### Calculated maximum atomic spin moment and gap between filled and empty levels of point defects in crystals that contain scandium

For 11 point defects in crystals that contain scandium, the table gives the maximum atomic spin moment and gap between filled and empty levels as calculated with PBE in CP2K 2026.2. We relax the crystal structures with PBEsol before these calculations.

```
crystal     crystal structure                       defect  max. spin moment of an atom (μB)  gap between filled and empty levels (eV)
ScAl4InN6                  Cm   Cd-doped, cell of 36 atoms                              0.44                                      0.11
Sc2CS                     R3m  C vacancy, cell of 27 atoms                              0.65                                      0.00
LuScTa2O8                  P2    W-doped, cell of 24 atoms                              0.83                                      0.16
Sc4AlN5                  R-3m   Hg-doped, cell of 40 atoms                              0.14                                      0.00
ScZnAlO4                  R3m   Ag-doped, cell of 28 atoms                              0.38                                      0.12
ScAlO3                    R3c                       25% Pb                              0.48                                      0.24
BaScIO2                  Cmcm   Te-doped, cell of 30 atoms                              0.73                                      0.08
Sc2AlGaO6                  R3   Sn-doped, cell of 40 atoms                              0.59                                      0.00
YScAl4N6                   Cm   Ge-doped, cell of 36 atoms                              0.58                                      0.38
MgScGaSnN4                 Pm   Si-doped, cell of 32 atoms                              0.70                                      0.52
ScAl2GaO6                  R3   Ge-doped, cell of 40 atoms                              0.67                                      0.24
```

Sorting by gap between filled and empty levels does not bring the maximum atomic spin moment values into any clear order.